The table lists the density, formation energy and volume per atom of 13 crystals of space group Pm. All values were calculated with PBEsol in GPAW.

| crystal | density (g/cm³) | formation energy (eV/atom) | volume per atom (Å³) |
|---|---|---|---|
| Ti3Co2NiSi2Ge | 6.420 | -0.805 | 12.90 |
| HfTi2MoSi4 | 6.718 | -0.692 | 14.91 |
| Ni2PdPtSi2Ge2 | 9.220 | -0.514 | 13.96 |
| Ge12SnC3 | 5.615 | 0.442 | 18.97 |
| Ge2Sn2SeS3 | 5.253 | -0.357 | 22.04 |
| SiGe10Sn4C | 5.456 | 0.237 | 23.61 |
| AlIn2As3 | 5.086 | -0.267 | 26.19 |
| PdPt7Si7Ge | 11.996 | -0.676 | 15.06 |
| Al2In2SbP3 | 4.174 | -0.233 | 24.78 |
| Zr2CoCu | 7.719 | -0.263 | 16.40 |
| ZrHf2NiSi4 | 8.047 | -0.660 | 15.97 |
| PdPt3SiGe3 | 12.319 | -0.564 | 15.80 |
| Co2NiPtSi4 | 8.057 | -0.650 | 12.47 |

Of all crystals listed, AlIn2As3 has the largest volume per atom (26.19 Å³). Co2NiPtSi4 has the smallest volume per atom (12.47 Å³). In this table, formation energy and volume per atom mostly rise together. A few crystals may depart from this. An example against the trend is Ge12SnC3. Its formation energy of 0.442 eV/atom exceeds the -0.267 eV/atom of AlIn2As3. Its volume per atom of 18.97 Å³ is nonetheless smaller than that of AlIn2As3, which is 26.19 Å³. AlIn2As3 and Zr2CoCu are almost equal in formation energy. They are far apart in volume per atom: 26.19 Å³ against 16.40 Å³. Their values of formation energy are -0.267 eV/atom and -0.263 eV/atom.